**Effective electron mass and formation energy of crystals of space group I4_1/amd**

Using Quantum ESPRESSO with PBEsol, we computed the effective electron mass and formation energy of 7 crystals of space group I4_1/amd. The results are listed in the table.

| crystal | electron mass (mₑ) | formation energy (eV/atom) |
|---|---|---|
| KScO2 | 0.79 | −2.504 |
| SrLi4N2 | 0.27 | −0.512 |
| HfO2 | 0.60 | −3.595 |
| HfZnN2 | 0.39 | −1.059 |
| CaLi4N2 | 0.30 | −0.563 |
| BaLi4N2 | 0.29 | −0.470 |
| LiScO2 | 0.68 | −3.087 |

The formation energy ranged from −3.595 eV/atom for HfO2 to −0.470 eV/atom for BaLi4N2. Crystals with a higher formation energy tended to have a smaller effective electron mass. This did not hold for KScO2 and HfO2. The formation energy of KScO2 was higher, −2.504 eV/atom against −3.595 eV/atom, yet its effective electron mass was larger, 0.79 mₑ against 0.60 mₑ. In the series CaLi4N2 −0.563 eV/atom, SrLi4N2 −0.512 eV/atom, BaLi4N2 −0.470 eV/atom, only one element changed, moving down a group of the periodic table, and the formation energy increased at every step. For the 3 crystals that contain oxygen, the mean formation energy came to −3.062 eV/atom, compared with −0.651 eV/atom for all the others.